Calculated net spin moments per atom of crystals that contain vanadium

The net spin moments per atom of 10 crystals that contain vanadium were calculated with LDA. The program was FLEUR MaX-R8.1. The results are in the table. The crystal structures were relaxed beforehand with r2SCAN. The mean atomic mass does not come from the calculations. It is found from the formula alone.

\begin{tabular}{lrr}
\hline
crystal & net moment per atom (μB) & mean atomic mass (u) \\
\hline
Zr3VRuMoSi3 (Pm) & 0.00 & 67 \\
V3Cu (Pm-3n) & 0.00 & 54 \\
V3Si (P6\_3/mmc) & 0.00 & 45 \\
ZrHfNbVO8 (I-4) & 0.17 & 45 \\
SrVO3 (cubic perovskite) & 0.01 & 37 \\
NbVO4 (P-42\_1m) & 0.33 & 35 \\
NbVO4 (I-4m2) & 0.30 & 35 \\
TiNbV2O8 (P2/m) & 0.24 & 31 \\
TiV3O8 (P2/m) & 0.23 & 27 \\
TiVO4 (I-4m2) & 0.14 & 27 \\
\hline
\end{tabular}

Crystals with a higher mean atomic mass mostly have a smaller net spin moment per atom. The trend has exceptions. One is NbVO4 (P-42_1m). Its mean atomic mass is 35 u, above the 27 u of TiV3O8. But its net spin moment per atom, 0.33 μB, is larger than the 0.23 μB of TiV3O8. Split the table in two. The 7 crystals that contain oxygen have a mean net spin moment per atom of 0.20 μB. The rest have 0.00 μB.